In this round I calculated band gap and electron affinity for 10 films with (11-20) faces using VASP 6.6.1 with r2SCAN+D3(BJ), and I list the values here. All structures were relaxed beforehand with PBEsol, and I kept them fixed for the calculations reported here.

```
crystal	crystal structure	film	band gap (eV)	electron affinity (eV)
MgSnN2(11-20)	R3m	5.1 Å	0.33	4.8
InCuO2(11-20)	P6_3/mmc	8.3 Å	0.49	4.1
Al3As2P(11-20)	P3m1	5.9 Å	0.54	5.1
Mg3Te2S(11-20)	P-3m1	10.0 Å	1.02	3.8
ZnHg4Se5(11-20)	R3m	6.4 Å	1.15	4.4
Al4C3(11-20)	R-3m	8.3 Å	1.22	3.7
Ga3In2As5(11-20)	R3m	8.2 Å	1.32	3.9
Al2CS(11-20)	P3m1	8.6 Å	1.66	3.2
In3As2N(11-20)	P3m1	4.0 Å	1.78	3.7
AlAs(11-20)	wurtzite	10.0 Å	1.90	3.8
```

As far as I can see, the band gap tends to run against the electron affinity: where the electron affinity is larger, the band gap is usually smaller. The trend fails for AlAs(11-20) and Al4C3(11-20). AlAs(11-20) leads in electron affinity, 3.8 eV to 3.7 eV, and yet its band gap of 1.90 eV is larger than the 1.22 eV of Al4C3(11-20). Among these results, Al2CS(11-20) has the smallest electron affinity (3.2 eV) and Al3As2P(11-20) the largest electron affinity (5.1 eV).